### Volume per atom and maximum zone-centre phonon frequency without LO shift in crystals of space group Cm

We calculated the volume per atom and maximum zone-centre phonon frequency without LO shift of 8 crystals of space group Cm. The method was MACE-MPA-0+D3(BJ). The program was MACE 0.3.16. The results are collected in the table below.

| crystal | volume per atom (Å³) | max. phonon at Γ, no LO shift (cm⁻¹) |
|---|---|---|
| Ga3TeSe2 | 26.038 | 277.45 |
| Al2GaIn2As5 | 24.913 | 349.78 |
| Ti2SnPb3O9 | 13.081 | 778.58 |
| Al2BSbAs2 | 20.903 | 440.52 |
| InSb3Te4Se2 | 29.592 | 180.67 |
| MgCd2Te2Se | 32.068 | 275.78 |
| Cd4HgS5 | 25.482 | 283.83 |
| ScZn2Al3O8 | 10.377 | 717.36 |

There is a tendency in the table. Crystals with a higher maximum zone-centre phonon frequency without LO shift generally show a smaller volume per atom. It holds for most crystals, but not necessarily for all. Be careful with this trend. For Ti2SnPb3O9, the maximum zone-centre phonon frequency without LO shift is 778.58 cm⁻¹ and the volume per atom is 13.081 Å³. For ScZn2Al3O8, the maximum zone-centre phonon frequency without LO shift is 717.36 cm⁻¹ and the volume per atom is 10.377 Å³. Here the higher maximum zone-centre phonon frequency without LO shift comes with a volume per atom that is larger. Which crystal has the largest volume per atom? The answer is MgCd2Te2Se, with 32.068 Å³. The smallest volume per atom is found for ScZn2Al3O8, with 10.377 Å³.